**Poisson's ratio, bulk modulus and volume per atom of crystals that contain aluminium: calculated values**

I calculated the Poisson's ratio, bulk modulus and volume per atom of 7 crystals that contain aluminium with PET-MAD-S 1.6, using UPET, and the values are collected below.

```
crystal            Poisson's ratio  bulk modulus (GPa)  volume per atom (Å³)
Ti3NbAl2N2 (P3m1)           0.1916              147.68                  13.4
Y3Sc3AlN7 (Cm)              0.2032              160.98                  12.5
Al2GaBAs4 (P-42m)           0.2220               78.18                  20.3
Al3GaSb3As (Pm)             0.2657               54.93                  27.7
Al4In2Sb4AsP (Cm)           0.2867               53.76                  28.5
AlInSbN (P3m1)              0.3118               71.38                  21.6
Al2CuAgTe4 (P1)             0.3381               47.33                  29.2
```

Broadly, the Poisson's ratio falls as the bulk modulus rises across the table, though not in every case. One exception is Y3Sc3AlN7: its bulk modulus is higher than that of Ti3NbAl2N2 (160.98 GPa against 147.68 GPa), yet its Poisson's ratio is higher (0.2032 against 0.1916).